The table below lists the maximum shift of a host atom and outward shift of the neighbours of 10 aluminium vacancies. I calculated all values with MACE-MPA-0 in MACE 0.3.16.

| crystal | crystal structure | defect | max. shift of a host atom (Å) | mean outward shift of neighbours (Å) |
|---|---|---|---|---|
| Y2AlSi2 | Immm | Al vacancy, +1.5% biaxial strain in the (001) plane, cell of 34 atoms | 0.055 | -0.04 |
| Al4GaAs5 | Imm2 | Al vacancy (site 1 of 2), cell of 29 atoms | 0.262 | -0.24 |
| Hf4AlN3 | P6_3/mmc | Al vacancy, cell of 47 atoms | 0.044 | 0.00 |
| AlGaO3 | R3c | Al vacancy, cell of 39 atoms | 0.213 | 0.15 |
| Al6Ga | C2/m | Al vacancy (next to 12 Al), cell of 34 atoms | 0.055 | -0.04 |
| MnAl2O4 | spinel | Al vacancy, cell of 27 atoms | 0.297 | 0.24 |
| Ti4AlCdC2 | P-6m2 | Al vacancy, cell of 31 atoms | 0.051 | 0.00 |
| Ti2AlN | P6_3/mmc | Al vacancy, cell of 31 atoms | 0.035 | 0.00 |
| Al3In | R-3m | Al vacancy, −1.5% biaxial strain in the (111) plane, cell of 35 atoms | 0.249 | -0.04 |
| LuAlO3 | R3c | Al vacancy, cell of 39 atoms | 0.435 | 0.11 |

The outward shift of the neighbours and the maximum shift of a host atom do not appear to be related in any clear way here. I average the outward shift of the neighbours separately: 0.17 Å for the 3 crystals that contain oxygen, and -0.05 Å for the rest.